For 6 crystals of two elements, the table gives the basal-plane Drude plasma energy and volume per atom. These values come from calculations with PBE, carried out in VASP 6.6.1. It is usual for PBE to give slightly larger volumes than measured. The densities are then slightly too low.

| crystal | basal-plane Drude plasma energy (eV) | volume per atom (Å³) |
|---|---|---|
| Ca2N (R-3m) | 3.17 | 24.137 |
| TiGa2 (P6/mmm) | 3.71 | 15.973 |
| LuAg2 (I4/mmm) | 5.02 | 20.706 |
| Al3Cu2 (P-3m1) | 6.40 | 14.998 |
| RuRe (P-6m2) | 6.63 | 14.365 |
| IrRu (P-3m1) | 8.15 | 14.154 |

If we compare the basal-plane Drude plasma energy with the volume per atom, the one generally rises as the other falls, though not in every case. The tendency does not always hold. For LuAg2 the basal-plane Drude plasma energy is 5.02 eV, for TiGa2 it is 3.71 eV. The volume per atom of LuAg2 is 20.706 Å³, which is larger than the 15.973 Å³ of TiGa2. Of all the crystals listed, Ca2N has the largest volume per atom (24.137 Å³) and IrRu the smallest (14.154 Å³).